### Notes on sheets that contain selenium: band gap and electron affinity

This table lists the band gap and electron affinity of 10 sheets that contain selenium. All values were calculated with r2SCAN+D3(BJ) in GPAW 26.7.0. The geometry of each crystal was relaxed earlier, using PBE+D3(BJ).

| crystal | form | band gap (eV) | electron affinity (eV) |
|---|---|---|---|
| Bi2Te2Se | 3 layers | 0.537 | 4.573 |
| HgSnSe2 | single layer | 1.615 | 4.201 |
| SnSe2 | single layer | 1.052 | 5.242 |
| InSe | 2 layers | 1.427 | 4.485 |
| GeSnSe4 | 4 layers | 0.240 | 5.739 |
| Bi2TeSe2 | 3 layers | 0.894 | 4.731 |
| GeSnSe2S2 | 3 layers | 0.416 | 5.597 |
| Bi2Se3 | 3 layers | 0.596 | 5.056 |
| GeSn2Se6 | single layer | 0.605 | 5.491 |
| GaSe | turned 180°, Se over a hollow | 1.952 | 3.761 |

The largest band gap belongs to GaSe (1.952 eV). The smallest band gap belongs to GeSnSe4 (0.240 eV). Crystals with a larger electron affinity tend to have a smaller band gap. SnSe2 and Bi2Te2Se break the pattern. SnSe2 has the larger electron affinity, at 5.242 eV against 4.573 eV. Its band gap, 1.052 eV, is larger than the 0.537 eV of Bi2Te2Se. The 3 crystals that contain germanium have a mean band gap of 0.420 eV. For the others the mean is 1.153 eV.